**Crystals of space group C2/m that contain oxygen: minimum direct gaps**

Calculations with HSE06 in VASP 6.6.1 supply the minimum direct gaps of 13 crystals of space group C2/m that contain oxygen, which the following table sets side by side. We take the structures as relaxed with PBE and do not relax them again. The mean atomic mass does not come from the calculations. It follows directly from the chemical formula.

```json
[
  {"crystal": "InAu7O4", "minimum direct gap (eV)": 1.6, "mean atomic mass (u)": 129.80},
  {"crystal": "Bi4PIO4", "minimum direct gap (eV)": 1.0, "mean atomic mass (u)": 105.78},
  {"crystal": "LaTaSn2O6", "minimum direct gap (eV)": 3.0, "mean atomic mass (u)": 65.33},
  {"crystal": "Ba2LaNbO6", "minimum direct gap (eV)": 4.6, "mean atomic mass (u)": 60.25},
  {"crystal": "LaInCu2O4", "minimum direct gap (eV)": 2.5, "mean atomic mass (u)": 55.60},
  {"crystal": "NbCuO3", "minimum direct gap (eV)": 2.4, "mean atomic mass (u)": 40.89},
  {"crystal": "Ge2N2O", "minimum direct gap (eV)": 2.2, "mean atomic mass (u)": 37.85},
  {"crystal": "Zn2As2O7", "minimum direct gap (eV)": 4.0, "mean atomic mass (u)": 35.69},
  {"crystal": "Y2Si2O7", "minimum direct gap (eV)": 6.5, "mean atomic mass (u)": 31.45},
  {"crystal": "SiGe3O8", "minimum direct gap (eV)": 3.8, "mean atomic mass (u)": 31.16},
  {"crystal": "Mg2As2O7", "minimum direct gap (eV)": 4.9, "mean atomic mass (u)": 28.22},
  {"crystal": "Zn2P2O7", "minimum direct gap (eV)": 6.1, "mean atomic mass (u)": 27.70},
  {"crystal": "Mg3ZnO4", "minimum direct gap (eV)": 5.2, "mean atomic mass (u)": 25.29}
]
```

Y2Si2O7 has the largest minimum direct gap in the table, 6.5 eV, while Bi4PIO4 has the smallest, 1.0 eV. Sort the crystals by minimum direct gap, and their mean atomic masses mostly run the other way. Compare LaTaSn2O6 with Ge2N2O. The minimum direct gap is larger for LaTaSn2O6, 3.0 eV against 2.2 eV, and still the mean atomic mass of LaTaSn2O6 is higher: 65.33 u against 37.85 u. Ba2LaNbO6 and NbCuO3 break the pattern too. Ba2LaNbO6 has the larger minimum direct gap, 4.6 eV against 2.4 eV, yet its mean atomic mass of 60.25 u is higher than the 40.89 u of NbCuO3. On average, the minimum direct gap comes to 5.1 eV for the 3 crystals that contain zinc and to 3.2 eV for the rest. Calculations like these say nothing about whether each crystal can be made, and some of the crystals are purely theoretical.